Fermi velocity, c-axis Drude plasma energy and mean nearest-neighbour distance for a set of crystals of space group P-3m1

The table below lists the Fermi velocity, c-axis Drude plasma energy and mean nearest-neighbour distance of 12 crystals of space group P-3m1, calculated with r2SCAN in the unnamed plane-wave code.

```
crystal	mean Fermi velocity (×10⁵ m/s)	c-axis Drude plasma energy (eV)	mean nearest-neighbour distance (Å)
W2Mo	8.36	7.9	2.74
RhRu	4.67	6.5	2.62
Zr2CN	5.36	5.6	2.32
PdPtSn2	9.24	5.3	2.74
AuRhSn2	8.66	5.1	2.71
HfNbC2	5.83	4.4	2.31
TiAl2	3.98	4.4	2.83
HfWC2	4.02	3.7	2.25
CoAuSn2	6.54	3.7	2.61
TiTaN2	3.50	3.6	2.17
Zr2PC	3.28	3.4	2.44
TiAgS2	3.20	1.8	2.54
```

W2Mo has the highest c-axis Drude plasma energy in the table, 7.9 eV, and TiAgS2 the lowest, 1.8 eV. Looking down the columns, the crystals with the higher c-axis Drude plasma energy usually also have the higher Fermi velocity. Compare RhRu and AuRhSn2: the c-axis Drude plasma energy is higher for RhRu (6.5 eV, against 5.1 eV), but the Fermi velocity is lower (4.67 ×10⁵ m/s, against 8.66 ×10⁵ m/s). For the 3 crystals that contain titanium, the average c-axis Drude plasma energy is 3.3 eV. For all the others it is 5.1 eV.